Crystals that contain bismuth: calculated mean nearest-neighbour distance and density

Using VASP 6.6.1 with PBE, we calculated the mean nearest-neighbour distance and density of 9 crystals that contain bismuth, and the results are collected in the table. Only the formula is needed for the mean atomic mass, so it is not a result of the calculations.

| crystal | mean nearest-neighbour distance (Å) | density (g/cm³) | mean atomic mass (u) |
|---|---|---|---|
| AlNiBi2O6 (P4/mmm) | 2.052 | 9.01 | 60.0 |
| ScBiO3 (cubic perovskite) | 2.205 | 7.42 | 60.4 |
| NaBiO2 (I4_1/amd) | 2.424 | 7.16 | 66.0 |
| GeBi2Te2Se2 (Pmm2) | 2.808 | 6.51 | 129.1 |
| Y4Pd4SiBi (P4/m) | 2.824 | 7.69 | 101.8 |
| Ti4Al2BiSb (Pmmm) | 2.851 | 6.49 | 72.0 |
| SrCaFe2Bi4 (P4mm) | 3.023 | 8.10 | 134.4 |
| Ba4Zn2Bi3Sb (Cm) | 3.080 | 6.19 | 142.9 |
| K2CuBiI6 (Fm-3m) | 3.139 | 4.41 | 111.2 |

In general, a higher density goes with a smaller mean nearest-neighbour distance in this table. Consider SrCaFe2Bi4 and NaBiO2. Although the density of SrCaFe2Bi4 is higher (8.10 g/cm³ against 7.16 g/cm³), its mean nearest-neighbour distance is larger: 3.023 Å against 2.424 Å.